Calculated surface energy, mean nearest-neighbour distance and work function of films with (11-20) faces

For 13 films with (11-20) faces, the surface energy, mean nearest-neighbour distance and work function were calculated with PBE, using Quantum ESPRESSO 7.5. The results are gathered in the table below.

```
crystal         crystal structure    film  surface energy (J/m²)  mean nearest-neighbour distance (Å)  work function (eV)
NaTiO2(11-20)                R-3m   9.0 Å                  0.983                                 2.06               2.226
ZrC(11-20)                    R3m   9.9 Å                  2.060                                 2.20               2.948
ZrMoN2(11-20)               P-6m2   9.0 Å                  1.453                                 2.12               3.705
WN2(11-20)               P6_3/mmc   7.3 Å                  3.301                                 1.59               3.873
ZrRuN2(11-20)                R-3m   6.6 Å                  2.555                                 2.12               3.988
CaGa2P2(11-20)           P6_3/mmc   5.8 Å                  0.886                                 2.44               4.243
BaMnO3(11-20)            P6_3/mmc  11.5 Å                  0.723                                 2.07               4.404
Ru(11-20)                     hcp   6.8 Å                  3.384                                 2.58               4.495
CoPd(11-20)                  R-3m   8.0 Å                  1.679                                 2.51               4.559
MoP(11-20)                WC type   9.7 Å                  2.389                                 2.43               4.565
TaWMo(11-20)                 P3m1   6.8 Å                  3.007                                 2.71               4.696
NiAs(11-20)             NiAs type   9.1 Å                  0.890                                 2.37               4.851
CuPt(11-20)                  R-3m   4.1 Å                  1.928                                 2.59               4.926
```

Among the crystals in the table, CuPt(11-20) has the largest work function (4.926 eV), and NaTiO2(11-20) has the smallest work function (2.226 eV). There is a tendency in the table for the work function to be larger where the mean nearest-neighbour distance is larger. The tendency is not without exceptions. Compare Ru(11-20) with NiAs(11-20): the mean nearest-neighbour distance of Ru(11-20), 2.58 Å, is larger than the 2.37 Å of NiAs(11-20), and yet the work function of Ru(11-20), 4.495 eV, is smaller than that of NiAs(11-20), 4.851 eV. The same kind of exception appears for ZrC(11-20) and BaMnO3(11-20). Although the mean nearest-neighbour distance of ZrC(11-20) (2.20 Å) is larger than that of BaMnO3(11-20) (2.07 Å), the work function of ZrC(11-20) (2.948 eV) is smaller than that of BaMnO3(11-20) (4.404 eV). Although NaTiO2(11-20) and BaMnO3(11-20) differ little in mean nearest-neighbour distance (2.06 Å against 2.07 Å), their work functions are clearly apart: 2.226 eV against 4.404 eV. Among the crystals, 3 contain zirconium. Their mean work function is 3.547 eV, against 4.284 eV for the other crystals.